## Results on band gaps for crystals that contain aluminium

Calculations with vdW-DF2 in SIESTA 5.4.2 have now been completed for 7 crystals that contain aluminium, and the table presents the resulting band gaps. All calculations start from structures that had previously been relaxed with PBEsol. The mean atomic mass listed in the table is not a result of the calculations but follows directly from the chemical formula.

```
crystal           mean atomic mass (u)  band gap (eV)
Al3SbAs2 (P3m1)                   58.8          0.860
Al2GaBSb4 (P3m1)                  77.7          0.000
AlInIr4B4 (C2/m)                  95.4          0.000
ZnAlIr4B4 (C2/m)                  90.4          0.000
Al2GaBN4 (P3m1)                   23.8          3.878
Al2GaBP4 (P3m1)                   32.3          0.963
Al2GaBAs4 (P3m1)                  54.3          0.215
```

Crystals with a higher mean atomic mass tend to have a smaller band gap, although the relation is not strict. This does not hold for Al3SbAs2 and Al2GaBAs4. The mean atomic mass is 58.8 u for Al3SbAs2 and 54.3 u for Al2GaBAs4, while the band gap is 0.860 eV and 0.215 eV, so the band gap of Al3SbAs2 is larger. The series Al2GaBN4 3.878 eV, Al2GaBP4 0.963 eV, Al2GaBAs4 0.215 eV, Al2GaBSb4 0.000 eV differs only in one element, taken from successive rows of the same group. Its band gap falls throughout.